The table below lists elastic constant C11, elastic constant C44, maximum zone-centre phonon frequency without LO shift and formation energy for 14 crystals that contain lithium. These are calculated values, obtained with SevenNet-l3i5 using SevenNet.

| crystal | structure | C11 (GPa) | C44 (GPa) | max. phonon at Γ, no LO shift (cm⁻¹) | formation energy (eV/atom) |
|---|---|---|---|---|---|
| Li2LuInO4 | I-4m2 | 196.3 | 64.6 | 502.0 | −2.3702 |
| Cs2LiLuCl6 | R-3m | 27.3 | 6.0 | 295.9 | −2.1750 |
| Li2NbSbO6 | R-3 | 255.4 | 101.9 | 809.0 | −2.0611 |
| Li2Nb2S3O3 | R3 | 24.2 | 6.3 | 703.7 | −1.5783 |
| Li2SnTeO6 | R3 | 217.2 | 87.6 | 725.8 | −1.5459 |
| LiBiO2 | P6_3/mmc | 119.4 | 3.2 | 814.1 | −1.3355 |
| NaLiSe | half-Heusler | 49.9 | 9.3 | 233.3 | −1.1179 |
| LiGa2CuSe4 | I-4 | 60.0 | 25.3 | 333.2 | −0.6968 |
| LiSiBSe4 | I-4 | 51.0 | 23.9 | 585.0 | −0.5172 |
| LiAg2As | Heusler | 64.2 | 24.0 | 276.4 | −0.1849 |
| LiAg2Bi | Heusler | 44.7 | 4.1 | 202.8 | −0.1588 |
| LiDy4Cd2Re | R-3m | 71.2 | 10.6 | 253.6 | −0.0822 |
| Li2La | cubic Laves | 32.5 | 2.1 | 378.3 | 0.0818 |
| LiTlCo2 | P6_3/mmc | 73.8 | 14.5 | 324.1 | 0.2726 |

On the whole, the elastic constant C44 rises along with the elastic constant C11: where the elastic constant C11 is higher, the elastic constant C44 is usually higher too. An example that does not fit is LiBiO2 against LiSiBSe4: 119.4 GPa against 51.0 GPa in elastic constant C11, but 3.2 GPa against 23.9 GPa in elastic constant C44, so the elastic constant C44 of LiBiO2 is lower. Looking at the elastic constant C11, the range runs from 24.2 GPa for Li2Nb2S3O3 up to 255.4 GPa for Li2NbSbO6.